## Table of calculated Fermi velocity, density, volume per atom and density of states near the Fermi level: crystals of two elements

This table gives calculated values, not measured ones: the Fermi velocity, density, volume per atom and density of states near the Fermi level of 11 crystals of two elements, obtained with PBEsol+D3 in GPAW 26.7.0.

```
crystal           mean Fermi velocity (×10⁵ m/s)  density (g/cm³)  volume per atom (Å³)  DOS within 0.2 eV of the Fermi level (states/eV per atom)
CuO (P4_2/mmc)                             3.038             6.20                 10.65                                                       0.55
InAs (rock salt)                           8.722             7.16                 22.01                                                       0.54
GaAs (rock salt)                           9.709             6.51                 18.44                                                       0.53
GaP (rock salt)                            8.296             5.09                 16.44                                                       0.53
InSe (rock salt)                           9.138             6.73                 23.90                                                       0.46
InTe (rock salt)                          10.699             7.07                 28.47                                                       0.43
GaS (rock salt)                            9.186             4.94                 17.09                                                       0.40
AlAs (rock salt)                           7.646             4.75                 17.82                                                       0.38
BP (rock salt)                            10.926             3.56                  9.75                                                       0.37
CuS (P4_2/mmc)                             6.640             4.66                 17.05                                                       0.37
GaS (NiAs type)                            7.720             4.91                 17.23                                                       0.29
```

A higher density tends to go with a higher density of states near the Fermi level in this table. The tendency does not hold between InTe and CuO: the density is 7.07 g/cm³ for InTe and 6.20 g/cm³ for CuO, but the density of states near the Fermi level is 0.43 states/eV per atom for InTe and 0.55 states/eV per atom for CuO, so InTe has the lower density of states near the Fermi level. For the 3 crystals that contain sulfur, the mean density of states near the Fermi level comes to 0.35 states/eV per atom. The remaining crystals average 0.47 states/eV per atom. InAs and InTe have nearly the same density (7.16 g/cm³ and 7.07 g/cm³) but clearly different values of the density of states near the Fermi level (0.54 states/eV per atom and 0.43 states/eV per atom).